The table lists distance to the site's neighbours and density of states near the Fermi level for 8 point defects in crystals that contain chromium, calculated with PBE in GPAW.

```json
[
  {"crystal": "CrWB8", "crystal structure": "C2/m", "defect": "12.5% C", "mean distance to neighbours (Å)": 1.75, "DOS within 0.4 eV of the Fermi level (states/eV per atom)": 0.197},
  {"crystal": "Cr2CuSe4", "crystal structure": "spinel", "defect": "In-doped, cell of 28 atoms", "mean distance to neighbours (Å)": 2.59, "DOS within 0.4 eV of the Fermi level (states/eV per atom)": 0.259},
  {"crystal": "Cr2Se3", "crystal structure": "R-3", "defect": "25% Sn", "mean distance to neighbours (Å)": 2.78, "DOS within 0.4 eV of the Fermi level (states/eV per atom)": 0.287},
  {"crystal": "LaCrGe3", "crystal structure": "P6_3/mmc", "defect": "16.7% Mn", "mean distance to neighbours (Å)": 2.49, "DOS within 0.4 eV of the Fermi level (states/eV per atom)": 0.433},
  {"crystal": "Ti2CrN3", "crystal structure": "P-3m1", "defect": "25% W", "mean distance to neighbours (Å)": 2.17, "DOS within 0.4 eV of the Fermi level (states/eV per atom)": 0.462},
  {"crystal": "Cr3Si", "crystal structure": "Pm-3n", "defect": "Al-doped, cell of 32 atoms", "mean distance to neighbours (Å)": 2.56, "DOS within 0.4 eV of the Fermi level (states/eV per atom)": 0.710},
  {"crystal": "TiCrB", "crystal structure": "P-62m", "defect": "16.7% Cl", "mean distance to neighbours (Å)": 2.35, "DOS within 0.4 eV of the Fermi level (states/eV per atom)": 0.722},
  {"crystal": "Cr3C2", "crystal structure": "Pnma", "defect": "12.5% P", "mean distance to neighbours (Å)": 2.28, "DOS within 0.4 eV of the Fermi level (states/eV per atom)": 0.779}
]
```

From these data, no systematic connection between density of states near the Fermi level and distance to the site's neighbours can be stated. Density of states near the Fermi level ranges from 0.197 states/eV per atom for CrWB8 with 12.5% C to 0.779 states/eV per atom for Cr3C2 with 12.5% P.